# Net spin moment per atom and density of states near the Fermi level for a set of sheets that contain phosphorus

The table lists the net spin moment per atom and density of states near the Fermi level of 11 sheets that contain phosphorus. All values were calculated with PBEsol in GPAW.

| crystal | net moment per atom (μB) | DOS within 0.2 eV of the Fermi level (states/eV per atom) |
|---|---|---|
| MnFeP2S6 | 0.78 | 0.8 |
| TiPbPBr | 0.10 | 0.8 |
| Fe2PCl | 1.14 | 0.7 |
| MnPTe3 | 0.34 | 0.7 |
| MnFePBr | 0.93 | 0.6 |
| MnGeP2Te6 | 0.11 | 0.6 |
| ZnFePBr | 0.72 | 0.5 |
| ZrMnPTe2 | 0.33 | 0.5 |
| MnFeP2O6 | 0.90 | 0.5 |
| MnFeP2Te6 | 0.48 | 0.4 |
| Mn2P2Te3S3 | 0.86 | 0.4 |

The net spin moment per atom is largest for Fe2PCl and smallest for TiPbPBr. In this set, the net spin moment per atom does not follow the density of states near the Fermi level in any clear way. Averaged over the 6 crystals that contain iron, the net spin moment per atom is 0.82 μB. The other crystals average 0.35 μB.